Computed band gap and electron affinity for films that contain oxygen

The table below lists the calculated band gap and electron affinity of 10 films that contain oxygen. All values were obtained with HSE06 in VASP. The crystal structures used here had been relaxed beforehand with a different method, PBEsol.

```
crystal	crystal structure	film	band gap (eV)	electron affinity (eV)
YCuO2(11-20)	R-3m	7.0 Å	3.29	1.5
WO3(11-20)	P6/mmm	12.3 Å	1.66	6.4
LiNbO3(11-20)	R3c	10.3 Å	4.49	3.5
CdO(110)	rock salt	6.7 Å	0.65	5.1
MgZnO2(001)	–	11 Å, Zn at the surface	2.98	2.5
Mg2Cd3O5(001)	–	12 Å, Mg at the surface	1.80	4.1
KSbO2(001)	C2/c	9.2 Å	2.98	2.2
ZrHfO4(001)	P2_1	10.5 Å	3.32	1.4
MgCd3O4(010)	Amm2	13.0 Å	1.64	4.7
TiO2(001)	Pbcn	4.9 Å	4.03	4.0
```

The largest band gap in the table belongs to LiNbO3(11-20) (4.49 eV), and the smallest belongs to CdO(110) (0.65 eV). In general, the electron affinity is smaller where the band gap is larger, although the trend is not strict. An exception is LiNbO3(11-20): its band gap is larger than that of YCuO2(11-20) (4.49 eV against 3.29 eV), yet its electron affinity is larger (3.5 eV against 1.5 eV). Averaged over the 3 crystals that contain cadmium, the band gap is 1.36 eV, compared with 3.25 eV for the remaining ones.